# Point defects in crystals that contain strontium and their substitution energy and maximum gap near the Fermi level

Listed here are 14 point defects in crystals that contain strontium with their substitution energy and maximum gap near the Fermi level. The values come from calculations with PBEsol, run in VASP 6.6.1.

| crystal | crystal structure | defect | substitution energy (eV) | max. gap near the Fermi level (eV) |
|---|---|---|---|---|
| SrSO3 | P2_1/m | B-doped, cell of 30 atoms | -0.6 | 4.59 |
| Sr3V2O8 | R-3m | Ta-doped, cell of 26 atoms | -0.2 | 3.65 |
| Sr3Ge2As4 | P2_1/c | P-doped, cell of 36 atoms | 0.0 | 0.69 |
| Sr2Ca2SiGe | Pmn2_1 | La-doped, cell of 24 atoms | 0.3 | 0.32 |
| SrCdF4 | R-3m | Sc-doped, cell of 24 atoms | 0.7 | 3.76 |
| SrB4S7 | Pmn2_1 | La-doped, cell of 48 atoms | 0.8 | 2.14 |
| Sr2SnS4 | Ama2 | Pb-doped, cell of 28 atoms | 1.3 | 1.73 |
| Sr2ZrHfO6 | I4/m | Y-doped, cell of 30 atoms | 1.4 | 4.05 |
| Sr2ZrTiO6 | I4/m | Nb-doped, cell of 40 atoms | 1.9 | 2.58 |
| SrSnO3 | Imma | Bi-doped, cell of 30 atoms | 2.7 | 1.15 |
| Sr2CrClO4 | Pbcm | Te-doped, cell of 32 atoms | 2.8 | 0.34 |
| SrTiO3 | P4/mbm | Cl-doped, cell of 30 atoms | 3.5 | 1.79 |
| SrSnF4 | R-3m | H-doped, cell of 24 atoms | 4.4 | 2.64 |
| BaSrTi2O6 | Amm2 | In-doped, cell of 30 atoms | 6.9 | 2.25 |

No clear relation between maximum gap near the Fermi level and substitution energy appears in this table. The maximum gap near the Fermi level ranges from 0.32 eV for La-doped Sr2Ca2SiGe to 4.59 eV for B-doped SrSO3. Neutral defects are assumed throughout, with energies for atoms exchanged with the pure elements.